Films with (001) faces that contain oxygen, calculated mean nearest-neighbour distance, surface energy, minimum direct gap and ionisation energy

Calculated with PBE in VASP: mean nearest-neighbour distance, surface energy, minimum direct gap and ionisation energy for 8 films with (001) faces that contain oxygen.

| crystal | crystal structure | film | mean nearest-neighbour distance (Å) | surface energy (J/m²) | minimum direct gap (eV) | ionisation energy (eV) |
|---|---|---|---|---|---|---|
| PbCO3(001) | Pnma | 4.3 Å | 1.5259 | 0.2 | 3.4 | 5.8 |
| MgO(001) | rock salt | 4.3 Å | 2.1244 | 0.9 | 3.3 | 5.3 |
| Al2O3(001) | C2/m | 5.5 Å | 1.7610 | 0.9 | 3.0 | 6.5 |
| Ba2HfO4(001) | I4/mmm | 20.3 Å | 2.2848 | 0.5 | 2.8 | 3.6 |
| Ba2SnO4(001) | I4/mmm | 13.4 Å | 2.2847 | 0.5 | 2.3 | 3.7 |
| LaInO3(001) | Pnma | 8.7 Å | 2.1992 | 1.0 | 2.0 | 5.5 |
| Mg4ZnO5(001) | Immm | 22.6 Å | 2.0936 | 2.1 | 1.8 | 4.6 |
| ZnSnO3(001) | C2/m | 7.7 Å | 1.9773 | 0.8 | 1.7 | 7.7 |

Crystals with a larger mean nearest-neighbour distance mostly have a lower ionisation energy, with some exceptions. LaInO3(001) and Mg4ZnO5(001) go against this: LaInO3(001) has the larger mean nearest-neighbour distance (2.1992 Å against 2.0936 Å) but the higher ionisation energy (5.5 eV against 4.6 eV). Of all entries, ZnSnO3(001) has the highest ionisation energy, 7.7 eV, and Ba2HfO4(001) the lowest ionisation energy, 3.6 eV.